This brief covers 9 crystals of space group R-3m. Their densities were calculated with MACE-MPA-0, run in MACE 0.3.16. The mean atomic mass is fixed by the formula and does not depend on the calculations.

```
crystal   mean atomic mass (u)  density (g/cm³)
AlCo                        43             5.85
Zr3VC2N2                    47             6.73
Sr3Ta2O8                    58             5.84
Rb2Sn2O3                    65             4.27
MnSe                        67             5.54
Ge2TeS                      76             5.39
SrCaTe2                     96             4.50
Ag                         108             9.94
RuW                        142            15.63
```

Of all the entries, RuW has the highest density, at 15.63 g/cm³. The lowest density, 4.27 g/cm³, is found for Rb2Sn2O3. In this table the mean atomic mass and the density show no clear relation.